**Computed density of states near the Fermi level, distance to the site's neighbours and change in volume per atom of point defects in crystals that contain cobalt**

Each row is one of 9 point defects in crystals that contain cobalt. The columns hold the density of states near the Fermi level, distance to the site's neighbours and change in volume per atom. We calculated them in GPAW with r2SCAN.

```
crystal     crystal structure                      defect  DOS within 0.4 eV of the Fermi level (states/eV per atom)  mean distance to neighbours (Å)  change in volume (%)
NbCo2             cubic Laves   W-doped, cell of 24 atoms                                                      1.455                             2.77                  −0.6
Al10CoMo                  R-3                      10% Zn                                                      0.327                             2.73                  −1.1
Al3Co              Cu3Au type                      25% Ni                                                      0.363                             2.68                   0.7
CoNiTe2                 P-3m1                    16.7% Sb                                                      0.664                             2.61                  −1.0
YGa5Co                 P4/mmm  Ni-doped, cell of 28 atoms                                                      0.326                             2.47                   0.4
YCo5                   P6/mmm                      10% Zn                                                      0.893                             2.46                   1.4
CoNiPt2Si2                R3m                    12.5% Zn                                                      0.558                             2.44                   0.4
CoNi2Si6                 Immm                    16.7% Ge                                                      0.171                             2.37                   2.7
Co3S4                   Fd-3m                    12.5% Se                                                      0.642                             2.33                   2.0
```

The largest change in volume per atom belongs to CoNi2Si6 with 16.7% Ge (2.7 %). The smallest change in volume per atom belongs to Al10CoMo with 10% Zn (−1.1 %). Crystals with a larger distance to the site's neighbours tend to have a smaller change in volume per atom. The tendency does not always hold. For Al3Co with 25% Ni the distance to the site's neighbours is 2.68 Å, for Ni-doped YGa5Co it is 2.47 Å. The change in volume per atom of Al3Co with 25% Ni is 0.7 %, which is larger than the 0.4 % of Ni-doped YGa5Co.